# Iodine-doped crystals: change in volume per atom and distance to the site's neighbours

Below are the calculated change in volume per atom and distance to the site's neighbours of 15 iodine-doped crystals. All values were obtained with PBE in GPAW.

```
crystal     crystal structure                                                            defect  change in volume (%)  mean distance to neighbours (Å)
Li2Se            antifluorite                                         I-doped, cell of 48 atoms                   2.1                           2.9259
CuBS2                   I-42d                                         I-doped, cell of 32 atoms                   3.5                           2.4453
ZnTe              zinc blende                                         I-doped, cell of 32 atoms                   2.3                           2.9156
GeSnTeSe                  R3m                                         I-doped, cell of 28 atoms                   0.8                           3.1266
Te                     P3_121                                         I-doped, cell of 27 atoms                   0.9                           3.2495
ZnSe                    I-4m2  I-doped, −1% biaxial strain in the (001) plane, cell of 32 atoms                   2.6                           2.8290
Na4AgCl5                 Immm                                         I-doped, cell of 30 atoms                   3.7                           3.0597
Cu3BiS3            P2_12_12_1                                         I-doped, cell of 28 atoms                   3.2                           2.9438
Te2Se                      C2                                         I-doped, cell of 27 atoms                  -1.1                           3.2245
TeS3                    Im-3m                                         I-doped, cell of 32 atoms                   1.8                           2.9641
Pb2SeS                   R-3m                                         I-doped, cell of 28 atoms                   2.1                           3.3488
Cd6Te2SeS3               P3m1                                         I-doped, cell of 36 atoms                   1.4                           3.0751
ZnCdSe2                  P3m1                                         I-doped, cell of 36 atoms                   2.7                           2.9609
Al2S3                    R-3c                                         I-doped, cell of 30 atoms                   4.3                           2.8727
Zn2TeSe                 P-4m2                                         I-doped, cell of 32 atoms                   2.1                           2.8816
```

The distance to the site's neighbours is mostly smaller where the change in volume per atom is larger, though not in every case. The tendency does not hold for I-doped Na4AgCl5 and I-doped Zn2TeSe. Although I-doped Na4AgCl5 has the larger change in volume per atom, 3.7 % compared with 2.1 %, its distance to the site's neighbours of 3.0597 Å is larger than the 2.8816 Å of I-doped Zn2TeSe. The mean change in volume per atom is 1.2 % among the 7 crystals that contain tellurium and 3.0 % among the others.